### Calculated change in volume per atom, distance to the site's neighbours and maximum gap near the Fermi level of point defects in crystals that contain cadmium

The table below collects the calculated change in volume per atom, distance to the site's neighbours and maximum gap near the Fermi level of 8 point defects in crystals that contain cadmium, obtained with r2SCAN in VASP 6.6.1.

| crystal | crystal structure | defect | change in volume (%) | mean distance to neighbours (Å) | max. gap near the Fermi level (eV) |
|---|---|---|---|---|---|
| Cd2SeS | P3m1 | 11.1% I | 2.574 | 3.02 | 1.19 |
| CdS | rock salt | Sr-doped, cell of 32 atoms | 2.120 | 2.88 | 0.67 |
| MgZnCd2S4 | Pm | 25% Cl | 1.674 | 2.69 | 0.96 |
| CdP2 | I4_122 | Ge-doped, cell of 24 atoms | 1.022 | 2.36 | 0.85 |
| CdTe | wurtzite | 12.5% Ga | −0.248 | 2.80 | 0.58 |
| Mg2Cd3Te5 | R3m | Li-doped, cell of 30 atoms | −0.789 | 2.76 | 1.65 |
| Cd3HgS4 | P-43m | Cu-doped, cell of 32 atoms | −2.439 | 2.30 | 0.84 |
| CdSiP2 | I-42d | N-doped, cell of 32 atoms | −3.325 | 2.13 | 1.38 |

- Between N-doped CdSiP2 and Cd2SeS with 11.1% I lies the full spread in distance to the site's neighbours, from 2.13 Å to 3.02 Å.
- A larger distance to the site's neighbours is, for the most part, accompanied by a larger change in volume per atom.
- Against this tendency, CdTe with 12.5% Ga has a larger distance to the site's neighbours than MgZnCd2S4 with 25% Cl (2.80 Å against 2.69 Å) but a smaller change in volume per atom (−0.248 % against 1.674 %).